**Results for the formation energy, band gap and lattice parameter a of crystals of space group P3m1 that contain selenium**

Calculations with WC in Quantum ESPRESSO 7.5 gave the formation energy, band gap and lattice parameter a for 7 crystals of space group P3m1 that contain selenium, which are tabulated below.

| crystal | formation energy (eV/atom) | band gap (eV) | a (Å) |
|---|---|---|---|
| Cd6TeSe3S2 | −0.5209 | 0.00 | 4.2761 |
| HgPbSe2 | −0.2087 | 0.30 | 4.3484 |
| MgPbSeS | −0.7650 | 0.98 | 4.2769 |
| Zn6TeSe3S2 | −0.6308 | 0.21 | 3.9720 |
| MgHgSe2 | −0.6917 | 0.20 | 4.2945 |
| HgCdSe2 | −0.3614 | 0.00 | 4.3319 |
| MgZnSeS | −0.9739 | 1.58 | 3.9694 |

The lattice parameter a tended to rise with the formation energy. The comparison of Cd6TeSe3S2 with MgHgSe2 ran counter to this: a formation energy of −0.5209 eV/atom against −0.6917 eV/atom came with a lattice parameter a of 4.2761 Å against 4.2945 Å, so the lattice parameter a of Cd6TeSe3S2 was smaller. The calculations placed HgPbSe2 at the top of the range in lattice parameter a, with 4.3484 Å, and MgZnSeS at the bottom, with 3.9694 Å. The 4 crystals that contain sulfur had a mean lattice parameter a of 4.1236 Å, compared with 4.3249 Å for the others.